The following 10 point defects in crystals that contain germanium are shown with maximum shift of a host atom, outward shift of the neighbours and defect formation energy. The calculations used PET-MAD-S 1.6 and were run in UPET.

| crystal | crystal structure | defect | max. shift of a host atom (Å) | mean outward shift of neighbours (Å) | defect formation energy (eV) |
|---|---|---|---|---|---|
| Mg2Ge | antifluorite | Mg-on-Ge antisite, cell of 24 atoms | 0.1 | 0.08 | 3.986 |
| Si3GeSnC3 | Pmm2 | C vacancy (3-fold site), cell of 31 atoms | 0.2 | −0.03 | 2.147 |
| Si6GeSn | P-42m | Si-on-Ge antisite, cell of 32 atoms | 0.0 | −0.04 | 0.025 |
| Si7Ge | R3m | Si vacancy (site 2 of 7), cell of 31 atoms | 0.2 | −0.05 | 3.837 |
| Si3Ge3N8 | Cc | Si-on-Ge antisite (site 1 of 3), cell of 28 atoms | 0.1 | −0.08 | −2.441 |
| Ge3Sn | P3m1 | Ge-on-Sn antisite (site 1 of 2), cell of 32 atoms | 0.2 | −0.13 | −0.413 |
| Si5Ge3 | Amm2 | Si vacancy (next to 2 Ge and 2 Si), cell of 31 atoms | 0.3 | −0.14 | 3.459 |
| Si3Ge4Sn | I2_12_12_1 | Si vacancy (site 1 of 3), cell of 31 atoms | 0.3 | −0.25 | 2.637 |
| Si4Ge3C | Amm2 | C-on-Si antisite (next to 4 Ge), cell of 32 atoms | 0.3 | −0.27 | 1.219 |
| SiGe2 | P3m1 | Si vacancy (site 4 of 4), cell of 35 atoms | 1.9 | −0.54 | 2.714 |

At 0.08 Å, the outward shift of the neighbours of the Mg-on-Ge antisite in Mg2Ge is the largest here. The outward shift of the neighbours of the Si vacancy in SiGe2, −0.54 Å, is the smallest. Most pairs of crystals follow one pattern. The one with the larger maximum shift of a host atom has the smaller outward shift of the neighbours. One exception is the C vacancy in Si3GeSnC3 against the Si-on-Ge antisite in Si3Ge3N8. The C vacancy in Si3GeSnC3 has the larger maximum shift of a host atom (0.2 Å against 0.1 Å), but its outward shift of the neighbours is larger: −0.03 Å against −0.08 Å. All defects here are neutral. The energies refer to exchange of atoms with the pure elements.